## Defect formation energy, gap between filled and empty levels and maximum atomic spin moment of point defects in crystals that contain nitrogen: calculated values

This table gathers defect formation energy, gap between filled and empty levels and maximum atomic spin moment for 13 point defects in crystals that contain nitrogen. All of them came from r2SCAN calculations run in VASP.

| crystal | crystal structure | defect | defect formation energy (eV) | gap between filled and empty levels (eV) | max. spin moment of an atom (μB) |
|---|---|---|---|---|---|
| Ga2B3N5 | Cm | Ga vacancy (site 2 of 2), cell of 29 atoms | 4.851 | 0.3 | 0.52 |
| Al4GaInN6 | Cm | Ga interstitial, cell of 25 atoms | 8.578 | 0.5 | 0.17 |
| AlN | wurtzite | Al interstitial, cell of 49 atoms | 13.600 | 0.6 | 0.04 |
| InAlN2 | P3m1 | N interstitial, cell of 37 atoms | 2.869 | 0.4 | 0.42 |
| Si2GeN4 | Imma | Si vacancy (4-fold site), cell of 55 atoms | 10.755 | 0.0 | 0.51 |
| BaC2S2N2 | C2/c | N vacancy, cell of 27 atoms | 3.552 | 0.6 | 0.34 |
| Sc2GaIn2N5 | Cm | N vacancy (site 2 of 5), cell of 29 atoms | 2.994 | 0.2 | 0.14 |
| ScAl2N3 | P6_3mc | N vacancy (next to 1 Al and 3 Sc), cell of 47 atoms | 4.565 | 0.3 | 0.14 |
| SrMg2N2 | P4mm | Sr vacancy, cell of 29 atoms | 4.138 | 0.1 | 0.33 |
| Ga5In3N8 | P3m1 | Ga vacancy (site 1 of 5), cell of 47 atoms | 6.893 | 0.1 | 0.53 |
| LiSi2N3 | Cmc2_1 | Si vacancy, cell of 35 atoms | 11.549 | 0.3 | 1.06 |
| Si3N4 | P6_3/m | N vacancy (site 2 of 2), cell of 27 atoms | 6.092 | 0.0 | 0.11 |
| Sc3AlN4 | P-43m | N vacancy, cell of 31 atoms | 4.403 | 0.1 | 0.10 |

In this table, the maximum atomic spin moment and the defect formation energy showed no clear relation to each other. No crystal in the table exceeded the maximum atomic spin moment of the Si vacancy in LiSi2N3, which came to 1.06 μB, and none fell below the 0.04 μB of the Al interstitial in AlN. All defects were treated as neutral. Their energies assumed that atoms were exchanged with the pure elements.